Below are the volume per atom and density for 14 crystals that contain oxygen, calculated with PET-OMAD-S+D3(BJ) as implemented in UPET. The mean atomic mass is included for reference and follows from the formula, not from any calculation.

| crystal | structure | mean atomic mass (u) | volume per atom (Å³) | density (g/cm³) |
|---|---|---|---|---|
| LiBO2 | I-42d | 12 | 7.02 | 2.9 |
| Li2AlGaO4 | C2/m | 22 | 8.20 | 4.4 |
| WSi2GeO8 | Pm | 37 | 8.90 | 6.8 |
| Mg6ZnO7 | R-3m | 23 | 9.19 | 4.2 |
| Li8SiSnO8 | Amm2 | 18 | 9.37 | 3.3 |
| ZrHf3O8 | Pmm2 | 63 | 10.71 | 9.7 |
| ScZnGaO4 | R3m | 35 | 11.06 | 5.2 |
| YTaO4 | P2/c | 56 | 11.86 | 7.8 |
| Cu2O | Pn-3m | 48 | 12.23 | 6.5 |
| AgNO2 | Imm2 | 38 | 12.52 | 5.1 |
| La3Ti2N3O4 | I-4m2 | 52 | 12.88 | 6.6 |
| Ag2CO3 | P6_3/mmc | 46 | 12.95 | 5.9 |
| SrHfO3 | cubic perovskite | 63 | 13.53 | 7.7 |
| LaAgSO | P3m1 | 74 | 20.83 | 5.9 |

Crystals with a higher mean atomic mass tend to have a larger volume per atom as well, though the trend is not strict. The trend breaks for ZrHf3O8 relative to Ag2CO3, where a higher mean atomic mass (63 u rather than 46 u) comes with a volume per atom that is smaller, namely 10.71 Å³ rather than 12.95 Å³. The volume per atom is largest for LaAgSO, at 20.83 Å³, and smallest for LiBO2, at 7.02 Å³. These results do not show whether each crystal can be made in practice, and some of them exist only on paper.